# Calculated work function and density of states near the Fermi level of films that contain silicon

We calculated the work function and density of states near the Fermi level of 10 films that contain silicon. The method was PBE. The calculations ran in SIESTA. The crystal structures were relaxed beforehand with PBEsol.

| crystal | crystal structure | film | work function (eV) | DOS within 0.2 eV of the Fermi level (states/eV per atom) |
|---|---|---|---|---|
| Rh2SiGe(010) | Pmc2_1 | 19.3 Å | 4.294 | 0.347 |
| TiSi(010) | Cmmm | 16.5 Å | 3.315 | 0.639 |
| ZrCo2Si2(100) | I4/mmm | 7.4 Å | 4.232 | 0.996 |
| LiSc2Cu3Si3(10-10) | – | 11 Å, Li at the surface | 3.628 | 0.475 |
| WSi2(110) | – | 11 Å, W at the surface | 4.165 | 0.445 |
| Ti2Si3Ge(110) | C222_1 | 11.9 Å | 4.588 | 0.568 |
| NiPdSi2(100) | Pmn2_1 | 5.1 Å | 4.399 | 0.375 |
| HfTiSi2Ge2(100) | C2 | 6.5 Å | 3.947 | 0.572 |
| WMoSi4(100) | C2/m | 7.8 Å | 4.386 | 0.518 |
| Co2NiSi6(100) | I4/mmm | 7.5 Å | 4.856 | 0.528 |

The highest density of states near the Fermi level in the table belongs to ZrCo2Si2(100), at 0.996 states/eV per atom. The lowest belongs to Rh2SiGe(010), at 0.347 states/eV per atom. There is no clear link between the density of states near the Fermi level and the work function in this set.